The following 15 crystals of space group R3m were calculated with PET-OMat-S. The program was UPET. The table shows their mean nearest-neighbour distance, formation energy and density. One column differs in kind. The mean atomic mass follows from the formula and is not a calculated result.

| crystal | mean nearest-neighbour distance (Å) | formation energy (eV/atom) | mean atomic mass (u) | density (g/cm³) |
|---|---|---|---|---|
| TiC | 1.874 | -0.0093 | 29.94 | 3.66 |
| ScGe3B3 | 1.968 | 0.3690 | 42.18 | 4.14 |
| MgSnAs2 | 2.616 | -0.2581 | 73.21 | 4.23 |
| Al3Ga2N5 | 1.914 | -1.0692 | 29.04 | 4.35 |
| Al2Ga3Sb2As3 | 2.529 | -0.2539 | 73.14 | 4.62 |
| GeC4 | 1.638 | 0.7685 | 24.13 | 4.89 |
| Cu5Se2S3 | 2.268 | -0.1616 | 57.19 | 5.06 |
| Ga4Sb2PN | 2.348 | 0.0266 | 70.92 | 5.17 |
| Cd5Te3Se2 | 2.759 | -0.5119 | 110.28 | 5.43 |
| In2B3Sb4P | 2.336 | 0.2729 | 78.01 | 5.73 |
| YNbCS | 2.397 | -0.9860 | 56.47 | 5.88 |
| AsTe3 | 3.003 | 0.1136 | 114.43 | 6.52 |
| Ag4Bi4Se7S | 2.871 | -0.2482 | 115.77 | 7.71 |
| BiAs | 2.852 | 0.0001 | 141.95 | 8.16 |
| Hf3N2 | 2.250 | -1.4247 | 112.70 | 13.37 |

For these crystals, the density and the formation energy appear to be unrelated. Of the crystals listed, 3 contain nitrogen. Their mean formation energy is -0.8224 eV/atom. The mean for the remainder is -0.0754 eV/atom. Of all entries, GeC4 has the highest formation energy (0.7685 eV/atom). At the other end stands Hf3N2, with -1.4247 eV/atom.